Take 11 gallium vacancies. Their maximum gap near the Fermi level, outward shift of the neighbours and maximum shift of a host atom, as listed below, were obtained from r2SCAN calculations in VASP.

| crystal | crystal structure | defect | max. gap near the Fermi level (eV) | mean outward shift of neighbours (Å) | max. shift of a host atom (Å) |
|---|---|---|---|---|---|
| Ga2InAs3 | Pmm2 | Ga vacancy (site 2 of 3), cell of 23 atoms | 0.3 | −0.273 | 0.454 |
| GaSb | wurtzite | Ga vacancy, cell of 35 atoms | 0.3 | −0.213 | 0.322 |
| AlGaInSb2P | C222_1 | Ga vacancy, cell of 23 atoms | 0.4 | −0.312 | 0.341 |
| GaInAs2 | P-4m2 | Ga vacancy, cell of 31 atoms | 0.4 | −0.178 | 0.211 |
| AlGa5Sb2As4 | Cm | Ga vacancy (site 4 of 5), cell of 23 atoms | 0.6 | −0.080 | 0.111 |
| Al3Ga2P5 | Cm | Ga vacancy (site 1 of 2), cell of 29 atoms | 1.1 | −0.004 | 0.038 |
| AlGa2P3 | Imm2 | Ga vacancy, cell of 29 atoms | 1.2 | −0.013 | 0.033 |
| BaGa4Se7 | Pc | Ga vacancy (site 1 of 4), cell of 23 atoms | 1.6 | −0.320 | 0.884 |
| AlGa4AsP4 | Cm | Ga vacancy (site 3 of 4), cell of 29 atoms | 1.7 | −0.079 | 0.123 |
| ZnGa2O4 | spinel | Ga vacancy, cell of 27 atoms | 2.3 | 0.180 | 0.204 |
| Ga2B3N5 | Cm | Ga vacancy (site 2 of 2), cell of 29 atoms | 2.4 | 0.046 | 0.168 |

Put the outward shift of the neighbours next to the maximum shift of a host atom. Where the outward shift of the neighbours is larger, the maximum shift of a host atom is mostly smaller. Not every pair follows this. For the Ga vacancy in ZnGa2O4, the outward shift of the neighbours is 0.180 Å, above the −0.080 Å of the Ga vacancy in AlGa5Sb2As4. But the maximum shift of a host atom of the Ga vacancy in ZnGa2O4 is 0.204 Å, which is larger than the 0.111 Å of the Ga vacancy in AlGa5Sb2As4. The Ga vacancy in Ga2B3N5 and the Ga vacancy in AlGa2P3 are another case. Compare the outward shift of the neighbours first: 0.046 Å for the Ga vacancy in Ga2B3N5 and −0.013 Å for the Ga vacancy in AlGa2P3. So the Ga vacancy in Ga2B3N5 has the larger outward shift of the neighbours. Now the maximum shift of a host atom: 0.168 Å for the Ga vacancy in Ga2B3N5 and 0.033 Å for the Ga vacancy in AlGa2P3. So the maximum shift of a host atom of the Ga vacancy in Ga2B3N5 is larger, which goes against the tendency. In the table, the Ga vacancy in ZnGa2O4 has the largest outward shift of the neighbours. That value is 0.180 Å. At the other end sits the Ga vacancy in BaGa4Se7, with −0.320 Å.